## Results for films with (11-20) faces that contain arsenic: electron affinity and surface energy

Entries: 8 films with (11-20) faces that contain arsenic. Columns: electron affinity and surface energy, as calculated with PBEsol in VASP 6.6.1.

| crystal | crystal structure | film | electron affinity (eV) | surface energy (J/m²) |
|---|---|---|---|---|
| Al2AsP(11-20) | P3m1 | 5.9 Å | 4.6 | 0.9 |
| AlB4As5(11-20) | R3m | 3.5 Å | 4.2 | 0.8 |
| Al2GaAs3(11-20) | P3m1 | 6.0 Å | 5.1 | 0.8 |
| Al2InAsN2(11-20) | P3m1 | 7.0 Å | 4.6 | 0.7 |
| Al2Ga3As5(11-20) | R3m | 4.0 Å | 3.8 | 0.6 |
| GaAs(11-20) | wurtzite | 4.0 Å | 3.8 | 0.5 |
| In5SbAs3P(11-20) | R3m | 4.3 Å | 3.7 | 0.4 |
| Ga2BiAs(11-20) | R3m | 4.2 Å | 3.7 | 0.4 |

The 5 crystals that contain aluminium have a mean surface energy of 0.8 J/m². The others average 0.4 J/m². In most cases a higher surface energy comes with a larger electron affinity. Al2AsP(11-20) and Al2GaAs3(11-20) run against this: Al2AsP(11-20) has the higher surface energy (0.9 J/m² against 0.8 J/m²), yet its electron affinity is smaller, 4.6 eV against 5.1 eV.